# Calculated density of states near the Fermi level, maximum atomic spin moment and work function of films that contain nickel

Below are 17 films that contain nickel, each with its density of states near the Fermi level, maximum atomic spin moment and work function as calculated with r2SCAN in VASP. The crystal structures come from a prior relaxation with PBE.

| crystal | crystal structure | film | DOS within 0.2 eV of the Fermi level (states/eV per atom) | max. spin moment of an atom (μB) | work function (eV) |
|---|---|---|---|---|---|
| La2Ni2SiC3(010) | – | 9 Å, Si at the surface | 0.370 | 0.108 | 4.21 |
| KNi2S2(101) | I4/mmm | 3.7 Å | 0.309 | 0.375 | 4.33 |
| Ni2Pd(10-10) | CdI2 type | 9.1 Å | 0.973 | 0.931 | 4.68 |
| Ni3Pd(111) | Cu3Au type | 6.3 Å | 0.925 | 1.022 | 4.74 |
| CoNiCu(010) | Imm2 | 3.6 Å | 0.659 | 2.043 | 4.71 |
| Co2NiIr(110) | Pmmm | 8.4 Å | 1.058 | 2.090 | 5.08 |
| VNi2S2(10-11) | – | 8 Å, V at the surface | 0.578 | 2.164 | 3.76 |
| CoNiPd(11-20) | P3m1 | 3.9 Å | 0.913 | 2.180 | 4.43 |
| FeCoNi2(110) | Pmm2 | 6.1 Å | 0.897 | 3.117 | 4.96 |
| FeNi(11-20) | R-3m | 3.8 Å | 0.763 | 3.122 | 3.97 |
| Fe2Ni2Pd(100) | – | 7 Å, Pd at the surface | 0.796 | 3.160 | 4.37 |
| Fe3Ni2(110) | I4/mmm | 7.1 Å | 0.986 | 3.166 | 4.48 |
| Fe3CoNi2(010) | C2/m | 3.6 Å | 1.007 | 3.167 | 4.58 |
| FeNi2(100) | I4/mmm | 6.3 Å | 0.789 | 3.190 | 4.22 |
| Fe2NiRu(110) | P4/mmm | 6.3 Å | 0.639 | 3.304 | 4.78 |
| MnNi(110) | CsCl type | 10.3 Å | 0.555 | 3.977 | 4.55 |
| MnNiAs(110) | half-Heusler | 4.0 Å | 0.662 | 4.127 | 4.35 |

MnNiAs(110) has the largest maximum atomic spin moment in the table, at 4.127 μB, and La2Ni2SiC3(010) the smallest, at 0.108 μB. We find no clear link between the maximum atomic spin moment and the density of states near the Fermi level in this set.